This table holds calculated maximum shift of a host atom, outward shift of the neighbours and maximum gap near the Fermi level for 8 point defects in crystals that contain carbon. The method was PBEsol, and the program was VASP.

| crystal | crystal structure | defect | max. shift of a host atom (Å) | mean outward shift of neighbours (Å) | max. gap near the Fermi level (eV) |
|---|---|---|---|---|---|
| SiCO4 | P2_1 | O vacancy (site 3 of 4), cell of 23 atoms | 0.3 | −0.2 | 5.34 |
| ZnCdC4S4N4 | I-4 | N vacancy, cell of 27 atoms | 0.9 | −0.8 | 1.70 |
| Si5SnC6 | C2 | C-on-Si antisite (site 1 of 3), cell of 36 atoms | 0.2 | −0.2 | 1.29 |
| GeSiC2 | R3m | Ge-on-C antisite (next to 1 Ge and 3 Si), cell of 28 atoms | 0.3 | 0.3 | 1.15 |
| TiSiC2 | P3m1 | C vacancy (next to 1 Si and 3 Ti), cell of 35 atoms | 0.2 | −0.1 | 0.78 |
| Si4SnC5 | R3m | Sn-on-Si antisite (site 1 of 4), cell of 40 atoms | 0.3 | 0.2 | 0.68 |
| VGaC2 | R3m | Ga-on-V antisite, cell of 28 atoms | 0.1 | 0.1 | 0.67 |
| SiC | R3m | Si-on-C antisite (site 5 of 5), cell of 40 atoms | 0.3 | 0.2 | 0.32 |

In most cases, where the maximum gap near the Fermi level is larger, the outward shift of the neighbours is smaller. The Ge-on-C antisite in GeSiC2 goes against this. Its maximum gap near the Fermi level is larger than that of the Ga-on-V antisite in VGaC2 (1.15 eV against 0.67 eV). Yet its outward shift of the neighbours is larger (0.3 Å against 0.1 Å).